Calculated Fermi velocity and density of states near the Fermi level of crystals of two elements

The table lists Fermi velocity and density of states near the Fermi level for 8 crystals of two elements, calculated with PBEsol+SOC in GPAW. Lattice parameters and atomic positions come from an earlier relaxation with PBE. The mean atomic mass is not a calculated result. It follows from the chemical formula.

```
crystal	mean Fermi velocity (×10⁵ m/s)	mean atomic mass (u)	DOS within 0.2 eV of the Fermi level (states/eV per atom)
ZnAg (CsCl type)	13.934	87	0.249
Al2Pt (antifluorite)	9.402	83	0.394
InTe (rock salt)	9.197	121	0.504
ScCu2 (I4/mmm)	4.999	57	0.392
TiMo (Cmmm)	4.382	72	1.208
WC (zinc blende)	3.835	98	0.517
GaPt3 (Cu3Au type)	3.227	164	0.630
ScNb (WC type)	2.876	69	1.157
```

The table shows a tendency for the density of states near the Fermi level to be lower in crystals whose Fermi velocity is higher. An exception is TiMo: its Fermi velocity is higher than that of GaPt3 (4.382 ×10⁵ m/s against 3.227 ×10⁵ m/s), but its density of states near the Fermi level is higher (1.208 states/eV per atom against 0.630 states/eV per atom). ScNb has the lowest Fermi velocity in the table, at 2.876 ×10⁵ m/s. The highest Fermi velocity, 13.934 ×10⁵ m/s, is found for ZnAg.